**Calculated electron affinity, band gap and ionisation energy for films that contain oxygen**

This report covers 12 films that contain oxygen. Their electron affinity, band gap and ionisation energy were obtained from PBE0@PBE calculations carried out with GPAW. We did not relax the structures with the same method. They had been relaxed with PBE before these calculations.

| crystal | crystal structure | film | electron affinity (eV) | band gap (eV) | ionisation energy (eV) |
|---|---|---|---|---|---|
| LiTaO3(11-20) | R3c | 7.8 Å | 3.0 | 5.572 | 8.6 |
| BAsO4(100) | I-4 | 4.6 Å | 2.7 | 5.415 | 8.1 |
| YNbO4(100) | P2_1 | 5.2 Å | 3.1 | 5.283 | 8.4 |
| Na4ZrCO6(100) | C2 | 9.3 Å | 0.9 | 5.066 | 6.0 |
| Ga2O3(0001) | R-3c | 9.1 Å | 3.6 | 5.008 | 8.6 |
| BaSb2O6(11-20) | P-31m | 10.8 Å | 4.1 | 4.628 | 8.7 |
| MgO(110) | rock salt | 6.0 Å | 2.2 | 4.278 | 6.5 |
| HfO2(010) | P2_1/c | 7.8 Å | 1.3 | 4.134 | 5.4 |
| SnSiO4(010) | Cmmm | 6.5 Å | 5.3 | 3.907 | 9.3 |
| TaNO(001) | P2_1/c | 10.3 Å | 4.2 | 3.813 | 8.0 |
| KLaPdO3(100) | C2/m | 6.5 Å | 1.8 | 2.821 | 4.6 |
| Cs2O(11-20) | R-3m | 12.8 Å | 1.0 | 2.530 | 3.5 |

Among these crystals, Na4ZrCO6(100) has the smallest electron affinity, 0.9 eV, while SnSiO4(010) has the largest electron affinity, 5.3 eV. Most crystals with a larger electron affinity also show a higher ionisation energy, but this holds as a tendency rather than a rule. The tendency does not hold for TaNO(001) and LiTaO3(11-20). The electron affinity of TaNO(001) is larger, 4.2 eV compared with 3.0 eV, but its ionisation energy, 8.0 eV, is lower than that of LiTaO3(11-20), 8.6 eV. A further exception is KLaPdO3(100) compared with Na4ZrCO6(100): KLaPdO3(100) has the larger electron affinity (1.8 eV against 0.9 eV), yet its ionisation energy is lower (4.6 eV against 6.0 eV).